## Films with (11-20) faces and their computed electron affinity and minimum direct gap

Below are electron affinity and minimum direct gap of 16 films with (11-20) faces. They come from PBE+D3(BJ) calculations run in CP2K. The crystal structures were relaxed beforehand with PBE.

| crystal | crystal structure | film | electron affinity (eV) | minimum direct gap (eV) |
|---|---|---|---|---|
| Cs2O(11-20) | R-3m | 8.5 Å | 1.39 | 0.7 |
| Al2Ga2C3(11-20) | R-3m | 6.7 Å | 3.59 | 1.2 |
| MgZnO2(11-20) | P3m1 | 8.2 Å | 3.63 | 2.1 |
| GaAlSb2(11-20) | R3m | 4.4 Å | 3.79 | 1.4 |
| Al3As2P(11-20) | P3m1 | 4.0 Å | 3.84 | 2.2 |
| AuSbTe2(11-20) | R3m | 4.1 Å | 3.86 | 0.2 |
| ZnHgSe2(11-20) | P3m1 | 4.2 Å | 3.89 | 2.0 |
| MgZn2O3(11-20) | P3m1 | 9.8 Å | 4.15 | 1.6 |
| In2BSb2P(11-20) | P3m1 | 8.4 Å | 4.18 | 0.7 |
| LiAlS2(11-20) | R3m | 5.7 Å | 4.20 | 2.0 |
| HgZnTe2(11-20) | R3m | 11.3 Å | 4.21 | 0.8 |
| Al4GaP5(11-20) | R3m | 7.8 Å | 4.36 | 1.6 |
| AlSb(11-20) | wurtzite | 6.6 Å | 4.44 | 0.9 |
| GaIn4P5(11-20) | R3m | 6.2 Å | 4.66 | 0.9 |
| AlInO3(11-20) | R3c | 7.8 Å | 5.00 | 1.7 |
| CsBiF6(11-20) | R-3 | 8.2 Å | 6.78 | 2.8 |

The electron affinity ranges from 1.39 eV for Cs2O(11-20) to 6.78 eV for CsBiF6(11-20). Between the electron affinity and the minimum direct gap, this table shows no clear connection. A similar electron affinity does not mean a similar minimum direct gap. AuSbTe2(11-20) and ZnHgSe2(11-20) have 3.86 eV and 3.89 eV, but 0.2 eV and 2.0 eV.